# Films with (110) faces and their band gap and ionisation energy

For 17 films with (110) faces we calculated the band gap and ionisation energy with PBEsol in GPAW, and the table collects those values. One thing to keep in mind: the structures were relaxed beforehand with a different method, r2SCAN.

```
crystal          crystal structure    film  band gap (eV)  ionisation energy (eV)
TiRhAs(110)           half-Heusler   8.2 Å          0.153                   4.235
InSb(110)              zinc blende   7.0 Å          0.269                   4.544
TiRuTe(110)           half-Heusler  10.7 Å          0.285                   4.122
BeSiAs2(110)                 I-42d  15.1 Å          0.429                   5.079
MgPb2Te2Se(110)               I4mm   6.3 Å          0.661                   4.699
GaAs(110)              zinc blende  14.3 Å          0.763                   4.864
SrMgSe2(110)                P4/mmm   8.9 Å          0.855                   4.615
BiAsSe(110)                   Pnma   5.2 Å          1.000                   4.125
LiInO2(110)               I4_1/amd   4.6 Å          1.022                   4.955
CaC2(110)                   I4/mmm  16.2 Å          1.348                   4.978
ZnTe(110)              zinc blende  17.5 Å          1.528                   5.171
AlN(110)               zinc blende   4.7 Å          1.633                   5.175
Na2Se(110)            antifluorite  19.3 Å          1.939                   4.622
SnSiO4(110)                 C222_1  10.2 Å          2.531                   8.201
LiSi2N3(110)                Cmc2_1  13.8 Å          3.655                   5.355
LiCl(110)                rock salt  14.3 Å          5.215                   6.437
Li3ICl2(110)                I4/mmm   5.5 Å          5.422                   6.609
```

If you sort by band gap, you'll see that the ionisation energy mostly goes up along with it, so a larger band gap tends to come with a higher ionisation energy. Not every crystal fits, though. Na2Se(110) has a band gap of 1.939 eV against 0.429 eV for BeSiAs2(110), but its ionisation energy, at 4.622 eV, is lower than the 5.079 eV of BeSiAs2(110). For ionisation energy, the two ends are SnSiO4(110) at 8.201 eV and TiRuTe(110) at 4.122 eV.